# Results for crystals of space group Cm: band gap, formation energy and effective hole mass

Collected below are the band gap, formation energy and effective hole mass of 7 crystals of space group Cm, obtained from PBE calculations carried out with Quantum ESPRESSO 7.5. As for the mean atomic mass, it follows from the formula alone and is not a product of the calculations.

| crystal | band gap (eV) | mean atomic mass (u) | formation energy (eV/atom) | hole mass (mₑ) |
|---|---|---|---|---|
| Zn3CdO4 | 0.3 | 46.57 | -1.280 | 0.24 |
| YAlIn2N4 | 0.7 | 50.19 | -0.578 | 1.46 |
| Mg2CdHgTe4 | 0.9 | 109.00 | -0.591 | 0.23 |
| YAl2In2N5 | 1.2 | 44.25 | -0.721 | 1.56 |
| Al4GaAsP4 | 1.5 | 37.65 | -0.567 | 0.30 |
| Al3Ga2InP6 | 1.6 | 43.42 | -0.492 | 0.27 |
| Al2GaAsP2 | 1.6 | 43.43 | -0.511 | 0.31 |

Crystals with a higher formation energy tend to have a larger band gap as well. Counter to this trend, the formation energy of YAlIn2N4 (-0.578 eV/atom) is higher than that of YAl2In2N5 (-0.721 eV/atom), and yet the band gap of YAlIn2N4 (0.7 eV) is smaller than that of YAl2In2N5 (1.2 eV). The crystals YAlIn2N4 and Al4GaAsP4 have nearly the same formation energy (-0.578 eV/atom and -0.567 eV/atom), yet they differ clearly in band gap, with 0.7 eV and 1.5 eV. The 3 crystals that contain gallium have a mean band gap of 1.6 eV, compared with 0.8 eV for the rest. Whether every crystal listed here can actually be made is not something such calculations reveal, and some are known only on paper.